### Work function and density of states near the Fermi level for a set of films with (001) faces

This table gives calculated values of the work function and density of states near the Fermi level for 10 films with (001) faces. All values come from PBE calculations run in GPAW. Before these calculations, the structures had been relaxed with another method, PBEsol.

```
crystal,crystal structure,film,work function (eV),DOS within 0.2 eV of the Fermi level (states/eV per atom)
NiB(001),Cmcm,10.4 Å,5.2,0.282
SiP2(001),Pa-3,8.5 Å,5.0,0.083
NiSi(001),P2_13,11.2 Å,4.7,0.343
WSi2(001),I4/mmm,3.9 Å,4.4,1.084
TiAu4(001),I4/m,7.9 Å,4.4,0.642
Al2CoNi(001),P2_1,9.1 Å,4.4,0.625
TiSi(001),Pnma,5.0 Å,4.3,1.220
Al4Ga(001),C2/m,18.2 Å,4.1,0.401
ScBi(001),rock salt,15.0 Å,4.1,0.192
NbC(001),rock salt,13.3 Å,3.7,0.333
```

No clear connection between the work function and the density of states near the Fermi level can be seen in this table. Among the crystals in the table, 3 contain nickel. Their mean work function is 4.8 eV, compared with 4.3 eV for all others. The largest work function in the table belongs to NiB(001) and the smallest work function to NbC(001).